**Table of Poisson's ratio, formation energy and Young's modulus for crystals that contain indium**

Here 13 crystals that contain indium are listed with Poisson's ratio, formation energy and Young's modulus. These values were calculated in the unnamed plane-wave code with PBEsol.

```
crystal       structure  Poisson's ratio  formation energy (eV/atom)  Young's modulus (GPa)
Al3InO6              R3            0.270                       -2.68                  294.6
Sc3GaIn2N6         C2/m            0.272                       -0.95                  275.7
ZnAlInO4           Imma            0.297                       -2.07                  203.2
ScIn3N4            P3m1            0.336                       -0.43                  136.6
In4CoPd          P4/mmm            0.345                       -0.17                   89.7
Al2In2As3P           Pm            0.281                       -0.31                   87.0
Al3In3SbAs4P         Cm            0.285                       -0.27                   80.3
Na2In3AgS6         C2/m            0.286                       -0.75                   76.7
AlIn3SbAsP2        Pmm2            0.290                       -0.19                   76.2
GaIn3As4           Amm2            0.288                       -0.21                   73.7
InCuAg2           I-4m2            0.396                        0.01                   70.2
Ga3In2Sb5         I-4m2            0.274                       -0.09                   64.3
RbIn              Fd-3m            0.283                       -0.02                   21.0
```

The Young's modulus ranges from 21.0 GPa for RbIn to 294.6 GPa for Al3InO6. The formation energy and the Young's modulus tend to move in opposite directions in this table. One exception is In4CoPd. Its formation energy of -0.17 eV/atom exceeds the -0.75 eV/atom of Na2In3AgS6. Its Young's modulus, 89.7 GPa, is nevertheless higher than the 76.7 GPa of Na2In3AgS6.